**Crystals of two elements: effective hole mass, band gap and volume per atom**

The values of effective hole mass, band gap and volume per atom shown here for 7 crystals of two elements were obtained from calculations with optB88-vdW, run in CP2K.

| crystal | hole mass (mₑ) | band gap (eV) | volume per atom (Å³) |
|---|---|---|---|
| CaC2 (I4/mmm) | 2.8 | 1.5 | 15.9 |
| CdF2 (fluorite) | 2.7 | 2.9 | 13.6 |
| HgF2 (fluorite) | 2.7 | 0.9 | 14.9 |
| CaF2 (fluorite) | 2.0 | 7.2 | 13.7 |
| HfO2 (I4_1/amd) | 1.8 | 4.5 | 13.9 |
| TeO2 (P4_12_12) | 1.7 | 2.7 | 15.3 |
| MoTe2 (R3m) | 1.3 | 0.8 | 27.2 |

In band gap, the table spans from MoTe2, at 0.8 eV, up to CaF2, at 7.2 eV. On the whole, band gap and volume per atom move in opposite directions here: where the band gap is larger, the volume per atom is mostly smaller. The tendency does not hold for CaC2 and HgF2. Although the band gap of CaC2 is larger (1.5 eV compared with 0.9 eV), its volume per atom of 15.9 Å³ is larger than the 14.9 Å³ of HgF2.